Crystals that contain antimony: transverse speed of sound and density

The table lists the transverse speed of sound and density of 14 crystals that contain antimony, which we calculate with MACE-MPA-0 in MACE.

```
crystal       structure  transverse speed of sound (km/s)  density (g/cm³)
Al2GaSbP2          P3m1                              3.08            3.634
Al3GaSb2As2        Amm2                              2.58            4.269
Ga4B2SbAsP4        C222                              2.57            4.573
AlGaSbAs           P3m1                              2.43            4.597
In4SbAs2P          Pmm2                              1.97            5.224
GaB5Sb2As4           Cm                              2.91            5.495
GaB3Sb3P            R3m                              2.55            5.522
InBSb2              R3m                              1.57            5.849
Ag3SbO4           P-43n                              1.13            6.605
In4AuPdSb4         C222                              1.13            8.024
In4Au4Sn3Sb          Pm                              1.20            9.295
Cu2Ag10Sn3Sb         Pm                              1.31            9.311
AuPdBi4Sb4         C222                              0.96            9.574
PtSb          NiAs type                              1.59           12.254
```

Crystals with a higher density mostly have a lower transverse speed of sound. PtSb and Ag3SbO4 run against this tendency: PtSb has the higher density of the two (12.254 g/cm³ against 6.605 g/cm³), yet its transverse speed of sound, 1.59 km/s, is higher than that of Ag3SbO4, 1.13 km/s. At 3.08 km/s, the transverse speed of sound of Al2GaSbP2 exceeds that of every other crystal here, and at 0.96 km/s, the transverse speed of sound of AuPdBi4Sb4 falls below all the rest. For the 6 crystals that contain gallium, the mean transverse speed of sound is 2.69 km/s, while the remaining crystals average 1.36 km/s.